This table contains maximum gap near the Fermi level and defect formation energy of 11 point defects in crystals that contain yttrium, computed at the PBE level with Quantum ESPRESSO.

| crystal | crystal structure | defect | max. gap near the Fermi level (eV) | defect formation energy (eV) |
|---|---|---|---|---|
| LaY2ScO6 | R3 | Y-on-La antisite, cell of 40 atoms | 4.27 | -0.22 |
| Y3GaN4 | P3m1 | N vacancy (site 3 of 4), cell of 31 atoms | 0.40 | 1.25 |
| YAl3Ga2N6 | Cm | Ga-on-Al antisite (site 1 of 3), cell of 36 atoms | 2.30 | 1.88 |
| Y2O3 | R-3c | H interstitial, cell of 31 atoms | 2.32 | 2.34 |
| YSc4N5 | Immm | N vacancy (site 1 of 3), cell of 29 atoms | 0.57 | 3.19 |
| YAlInN3 | P3m1 | N vacancy (next to 3 Al and 3 Y), cell of 23 atoms | 0.30 | 3.59 |
| YPdSb | half-Heusler | Y vacancy, cell of 23 atoms | 0.27 | 4.15 |
| LaYAlGaO6 | R3 | Ga-on-La antisite, cell of 40 atoms | 3.21 | 6.01 |
| YSc2N3 | C2/m | Sc interstitial, cell of 25 atoms | 0.64 | 6.34 |
| LaYO3 | Cm | O vacancy (site 7 of 9), cell of 29 atoms | 2.71 | 6.43 |
| YSc2AlN4 | P2 | Y vacancy (site 1 of 2), cell of 31 atoms | 1.31 | 8.05 |

The defect formation energy and the maximum gap near the Fermi level do not appear to be related in any clear way here. Values of maximum gap near the Fermi level of 0.64 eV for the Sc interstitial in YSc2N3 and 2.71 eV for the O vacancy in LaYO3 are found, despite nearly equal values of defect formation energy of 6.34 eV and 6.43 eV. Neutral defects are assumed throughout, with energies for atoms exchanged with the pure elements.